The table lists the maximum shift of a host atom, outward shift of the neighbours and defect formation energy of 12 point defects in crystals that contain bismuth. All values were calculated with PET-MAD-S 1.6 in UPET 0.3.1.

```
crystal      crystal structure                                                      defect  max. shift of a host atom (Å)  mean outward shift of neighbours (Å)  defect formation energy (eV)
LuPtBi            half-Heusler                                Lu vacancy, cell of 23 atoms                          0.105                                 0.105                           3.7
Ga2InBi3                  P3m1                 Bi vacancy (next to 4 Ga), cell of 23 atoms                          0.886                                −0.024                           2.4
SrAgBiSe3               P2_1/m  Se vacancy (next to 1 Ag, 2 Bi and 3 Sr), cell of 23 atoms                          0.680                                −0.129                           2.3
Al2BiSb                  P-4m2                         Al-on-Bi antisite, cell of 32 atoms                          0.185                                −0.166                           2.1
Nb3Bi                    Pm-3n                                Nb vacancy, cell of 31 atoms                          0.122                                 0.003                           1.9
Cu2SnBi                  P-6m2                         Bi-on-Cu antisite, cell of 32 atoms                          0.286                                 0.239                           1.6
TlBiSe2                   R-3m                         Bi-on-Tl antisite, cell of 28 atoms                          0.207                                −0.195                           1.5
BiSb3Te2Se4                  –           Se vacancy (site 3 of 4), sheet, cell of 19 atoms                          0.182                                −0.066                           1.5
Ga2BiAs                    R3m        Ga vacancy (next to 1 As and 3 Bi), cell of 27 atoms                          0.416                                −0.337                           1.0
BiAs                       R3m                                As vacancy, cell of 31 atoms                          0.145                                −0.120                           1.0
BiSb7                      R3m           Bi-on-Sb antisite (site 3 of 3), cell of 32 atoms                          0.065                                 0.038                           0.0
Ag4Bi4Se7S                 R3m         Ag vacancy (next to 1 S and 5 Se), cell of 31 atoms                          0.239                                 0.057                           0.0
```

Maximum shift of a host atom and defect formation energy vary without a clear pattern across the table.

Neutral defects are assumed throughout. Energies refer to the pure elements as the source and sink of atoms.